### Minimum direct gap and formation energy of crystals that contain scandium

The values below are calculated, not measured. They give the minimum direct gap and formation energy of 10 crystals that contain scandium, from PBE runs in ABINIT 10.8.3. The mean atomic mass is not a calculated result. It follows from the formula.

| crystal | structure | minimum direct gap (eV) | mean atomic mass (u) | formation energy (eV/atom) |
|---|---|---|---|---|
| Li2ScAsS4 | C2/m | 1.89 | 32.7 | -1.18 |
| ScZnInC2 | P-4m2 | 0.30 | 49.8 | 0.50 |
| ScAl2GaO6 | P-3m1 | 3.29 | 26.5 | -2.79 |
| YSc2InN4 | R3m | 1.58 | 43.7 | -1.27 |
| ScTiTaO6 | P4_2nm | 2.45 | 41.1 | -3.11 |
| Sc2InBN4 | Cm | 0.80 | 33.9 | -0.78 |
| YSc6InN8 | C2/m | 0.45 | 36.6 | -1.58 |
| Sc2ZnO4 | spinel | 3.02 | 31.3 | -2.90 |
| ScGa2InO6 | Cm | 1.93 | 39.5 | -2.07 |
| LiScF4 | R-3m | 5.91 | 21.3 | -3.48 |

Crystals with a larger minimum direct gap mostly have a lower formation energy. There are exceptions. YSc6InN8 and Li2ScAsS4 are a counterexample. With 1.89 eV against 0.45 eV, Li2ScAsS4 has the larger minimum direct gap. But its formation energy is higher: -1.18 eV/atom, against -1.58 eV/atom for YSc6InN8.

ScZnInC2 has the highest formation energy in the table, 0.50 eV/atom. LiScF4 has the lowest, -3.48 eV/atom. Of the crystals here, 5 contain indium. For them the mean formation energy is -1.04 eV/atom, against -2.69 eV/atom for the others.